**Crystals that contain oxygen: volume per atom, density and effective electron mass**

For 10 crystals that contain oxygen, the volume per atom, density and effective electron mass were calculated in SIESTA with revPBE+D3. The results are tabulated here. Unlike the other columns, the mean atomic mass follows directly from the formula.

| crystal | volume per atom (Å³) | density (g/cm³) | mean atomic mass (u) | electron mass (mₑ) |
|---|---|---|---|---|
| Li2CO3 (P6_3/m) | 9.00 | 2.27 | 12.3 | 1.5 |
| LiO (P6_3/mmc) | 8.01 | 2.38 | 11.5 | 0.9 |
| Na2CO3 (C2/m) | 12.09 | 2.43 | 17.7 | 0.6 |
| MgSiO3 (R32) | 8.93 | 3.73 | 20.1 | 0.4 |
| Al4GeO8 (C2/m) | 10.08 | 3.91 | 23.7 | 0.4 |
| Mg6ZnCdO8 (Cmmm) | 10.23 | 4.58 | 28.2 | 0.3 |
| ZnSiO3 (R32) | 9.12 | 5.15 | 28.3 | 0.3 |
| AlInO3 (Cm) | 11.33 | 5.56 | 38.0 | 0.3 |
| In4GeO8 (C2/m) | 13.69 | 6.16 | 50.8 | 0.2 |
| GeSnO4 (I4_1md) | 11.40 | 6.20 | 42.6 | 0.1 |

Where the volume per atom is larger, the mean atomic mass is usually higher too. One case against the trend: for Na2CO3 the volume per atom is 12.09 Å³ and the mean atomic mass is 17.7 u, for ZnSiO3 the volume per atom is 9.12 Å³ and the mean atomic mass is 28.3 u. The larger volume per atom here comes with the lower mean atomic mass. The volume per atom of Li2CO3 and of ZnSiO3 is almost equal, 9.00 Å³ against 9.12 Å³. The mean atomic mass is not: 12.3 u against 28.3 u.